Crystals that contain lead: formation energy and band gap

Using the unnamed code with r2SCAN+rVV10, we computed the formation energy and band gap of 15 crystals that contain lead. The table summarizes the results. Unlike the other columns, the mean atomic mass follows directly from the formula.

| crystal | formation energy (eV/atom) | band gap (eV) | mean atomic mass (u) |
|---|---|---|---|
| GeSnPb2F8 (P4mm) | −2.4655 | 3.853 | 63.14 |
| ZrHfPb2O6 (P4/mmm) | −2.7447 | 2.850 | 78.01 |
| CaTi2PbO6 (P4mm) | −3.0281 | 2.361 | 43.90 |
| SnPbCl4 (P4/nmm) | −1.2250 | 2.096 | 77.95 |
| CaTi2PbSO5 (Amm2) | −2.7426 | 1.996 | 45.51 |
| PbSbS2Br (C2/m) | −0.6874 | 1.404 | 94.60 |
| Ba2TiPbO6 (Amm2) | −2.7241 | 1.020 | 62.57 |
| K2SnPbI6 (P4/mmm) | −1.1780 | 0.767 | 116.55 |
| Pb4Te2SeS (Pm) | −0.5489 | 0.629 | 149.38 |
| Pb3SeS2 (Immm) | −0.7103 | 0.557 | 127.45 |
| CdPbO3 (R-3) | −1.1811 | 0.281 | 73.52 |
| Si4Ge4Pb3C3 (R3m) | 0.4974 | 0.000 | 75.75 |
| AlPbTe3 (P-31m) | −0.1867 | 0.000 | 123.40 |
| InPbAsI2 (P-6m2) | −0.4628 | 0.000 | 130.15 |
| PbSe2 (I4/mcm) | −0.4202 | 0.000 | 121.71 |

As the band gap rises, the formation energy mostly drops, though not in every case. Compare PbSbS2Br and CdPbO3: PbSbS2Br has the larger band gap, 1.404 eV against 0.281 eV, yet its formation energy of −0.6874 eV/atom is higher than the −1.1811 eV/atom found for CdPbO3. Mean band gap: 2.239 eV for the 3 crystals that contain tin, 0.925 eV for the others.